## Calculated longitudinal speed of sound and maximum zone-centre phonon frequency without LO shift of crystals that contain silver

This table collects calculated longitudinal speed of sound and maximum zone-centre phonon frequency without LO shift for 16 crystals that contain silver, obtained with MACE-MPA-0 in MACE 0.3.16.

```
crystal,structure,longitudinal speed of sound (km/s),"max. phonon at Γ, no LO shift (cm⁻¹)"
BeAg2SiO4,Pc,5.43,911.25
TiAlCuAg,P4mm,5.28,295.65
Al2CuAgS4,I-4,5.17,416.12
Al3NiAg,R3m,5.06,295.78
Al6Cu5Ag,Pmmm,4.89,283.10
Cu3AgRh2,Pm,4.69,213.41
NiCu2Ag,P4/mmm,4.57,219.83
Sc2CuAgS4,I-4,4.54,324.22
AlCu2Ag,R3m,4.45,259.67
CoAg,P-3m1,4.40,227.58
Co2Cu3AgSn2,Amm2,4.18,203.73
Cu2AgPt,P4mm,3.96,211.39
ZnAg2SiSe2S2,C2,3.90,448.51
MgAg,CsCl type,3.87,185.50
InAg5,P-62m,3.21,138.93
Ga3Ag2,P-3m1,3.00,152.70
```

Crystals with a higher maximum zone-centre phonon frequency without LO shift mostly have a higher longitudinal speed of sound as well, though not without exception. The tendency does not hold for ZnAg2SiSe2S2 and Cu3AgRh2. With 448.51 cm⁻¹ against 213.41 cm⁻¹, ZnAg2SiSe2S2 leads in maximum zone-centre phonon frequency without LO shift, while its longitudinal speed of sound of 3.90 km/s is lower than the 4.69 km/s of Cu3AgRh2.